### Calculated formation energy, volume per atom and band gap of crystals of space group Pm-3m that contain oxygen

The table below gives the formation energy, volume per atom and band gap of 15 crystals of space group Pm-3m that contain oxygen, calculated with PBE in GPAW.

| crystal | formation energy (eV/atom) | volume per atom (Å³) | band gap (eV) |
|---|---|---|---|
| Ba4Se3O | -1.977 | 34.22 | 1.359 |
| Ba3SiO | -1.146 | 31.66 | 0.000 |
| Sr3PbO | -1.448 | 28.27 | 0.000 |
| Sr4S3O | -2.153 | 25.79 | 2.168 |
| SiPb3O | -0.022 | 24.91 | 0.000 |
| Ca3PbO | -1.548 | 23.20 | 0.000 |
| Ca3SiO | -1.457 | 21.10 | 0.000 |
| Sr4SO3 | -2.366 | 20.69 | 2.746 |
| Cd3SiO | 0.072 | 19.36 | 0.000 |
| BaCd3O4 | -1.193 | 15.89 | 0.000 |
| MnCd3O4 | -1.010 | 12.99 | 0.000 |
| ZnCd3O4 | -1.003 | 12.78 | 0.000 |
| MgCd3O4 | -1.335 | 12.77 | 0.000 |
| CeZr3O8 | -3.356 | 11.69 | 2.042 |
| CeHf3O8 | -3.354 | 11.64 | 1.999 |

The values of volume per atom span the interval between CeHf3O8, with 11.64 Å³, and Ba4Se3O, with 34.22 Å³. No clear pattern links the volume per atom to the formation energy in these data. Averaged over the 5 crystals that contain cadmium, the volume per atom is 14.76 Å³. For the others the mean is 23.32 Å³.

Band gaps calculated with PBE are usually smaller than measured ones.